In the following table I have gathered the volumes per atom of 11 crystals that contain oxygen, which were obtained from PET-OMat-S calculations carried out in UPET. The mean atomic mass in the table is not a result of the calculations, since it follows directly from the chemical formula.

| crystal | structure | mean atomic mass (u) | volume per atom (Å³) |
|---|---|---|---|
| CoH2SeO5 | C2/c | 24.44 | 11.223 |
| MnO2 | rutile | 28.98 | 9.763 |
| ZrSi2GeO8 | C2/m | 29.00 | 9.662 |
| TiNbV2O8 | Pmmm | 30.89 | 11.063 |
| ZnCu2O4 | I4_1/amd | 36.64 | 11.560 |
| ZrHfSi2O8 | P422 | 37.82 | 9.868 |
| ZrGeO4 | Pmn2_1 | 37.98 | 11.423 |
| NbGaCu4O8 | I-4m2 | 38.91 | 12.129 |
| ErNbO4 | I-4m2 | 54.03 | 14.914 |
| KSn2BiO6 | P4/mmm | 58.15 | 13.800 |
| ScBiO3 | cubic perovskite | 60.39 | 13.509 |

At 14.914 Å³, the volume per atom of ErNbO4 is the largest in the table, whereas ZrSi2GeO8 has the smallest volume per atom, with 9.662 Å³. In most cases, the crystals with a higher mean atomic mass are also the ones whose volume per atom is larger, so the two properties tend to rise together. One exception can be seen when comparing ZrSi2GeO8 with CoH2SeO5. Although ZrSi2GeO8 has the higher mean atomic mass (29.00 u against 24.44 u), its volume per atom of 9.662 Å³ is smaller than that of CoH2SeO5, which is 11.223 Å³. A mean volume per atom of 10.318 Å³ is found for the 3 crystals that contain zirconium, against 12.245 Å³ for all the others.